Listed here are 18 crystals that contain aluminium together with their density and mean nearest-neighbour distance, which were obtained from PET-OMAD-S calculations in UPET. The column of mean atomic masses is derived from the formulas rather than computed.

| crystal | density (g/cm³) | mean nearest-neighbour distance (Å) | mean atomic mass (u) |
|---|---|---|---|
| AlInBSb3 (Imm2) | 5.394 | 2.5281 | 86 |
| GaAlN2 (I-42d) | 4.739 | 1.9072 | 31 |
| AlAg3 (I4/mmm) | 8.996 | 2.8262 | 88 |
| Al3CoNi2 (P4/mmm) | 6.150 | 2.4645 | 43 |
| Ti8Al4CN3 (P2/m) | 4.338 | 2.2525 | 34 |
| Al2Ni (P-3m1) | 4.619 | 2.4514 | 38 |
| LiAlO2 (P4_12_12) | 2.612 | 1.8075 | 16 |
| AlWN2 (P3m1) | 8.994 | 1.8931 | 60 |
| AlGa2InAs3P (Pm) | 4.774 | 2.4342 | 67 |
| Y2Sc4AlGaN8 (Fmmm) | 5.145 | 2.1811 | 35 |
| Al3Ni5 (Cmmm) | 6.866 | 2.4315 | 47 |
| TiTaAl2Ru4 (R-3m) | 10.195 | 2.6126 | 86 |
| Al2PN (P3m1) | 2.743 | 2.0261 | 25 |
| LiAlSe2 (I-42d) | 3.480 | 2.4301 | 48 |
| MgHf2ZnAl8N12 (Cm) | 5.055 | 1.9104 | 35 |
| La2ScAlO6 (P4/mmm) | 6.087 | 2.0817 | 45 |
| HfTi3AlN3 (P-6m2) | 6.937 | 2.1973 | 49 |
| Al4SbP3 (Pmm2) | 3.004 | 2.4051 | 40 |

Crystals with a larger mean nearest-neighbour distance tend to have a higher mean atomic mass as well. An exception is Ti8Al4CN3: its mean nearest-neighbour distance (2.2525 Å) is larger than that of AlWN2 (1.8931 Å), yet its mean atomic mass, 34 u, is lower than that of AlWN2 (60 u). A further counterexample is given by Al2Ni relative to HfTi3AlN3. Here the larger mean nearest-neighbour distance belongs to Al2Ni (2.4514 Å vs. 2.1973 Å), and yet Al2Ni has a lower mean atomic mass, 38 u as opposed to 49 u. At the upper end of the range of mean nearest-neighbour distance lies AlAg3 with 2.8262 Å, and at the lower end LiAlO2 with 1.8075 Å.